The band gap and surface energy in this table come from PBE calculations in CP2K and cover 10 films with (11-20) faces.

```
crystal,crystal structure,film,band gap (eV),surface energy (J/m²)
Zn2TeSe(11-20),P3m1,6.3 Å,2.062,0.2
SnPb4Se5(11-20),R-3m,4.4 Å,1.363,0.2
CdHgTeS(11-20),R3m,6.7 Å,1.023,0.2
Rb2PdC2(11-20),P-3m1,5.5 Å,0.847,0.2
Al2SbAs(11-20),R3m,10.6 Å,0.560,0.6
AgAu(11-20),R-3m,7.3 Å,0.000,1.0
HfMoN2(11-20),P-6m2,4.5 Å,0.000,1.5
CdSnP2(11-20),R3m,6.3 Å,0.000,0.5
Mo2C(11-20),P-3m1,6.1 Å,0.000,3.0
CaZrCu2Sn2(11-20),R3m,9.0 Å,0.000,1.2
```

As a rule, the larger the band gap, the lower the surface energy, although the trend is not strict. Al2SbAs(11-20) does not fit the trend. Compared with CdSnP2(11-20), its band gap is larger (0.560 eV against 0.000 eV), while its surface energy is higher (0.6 J/m² against 0.5 J/m²).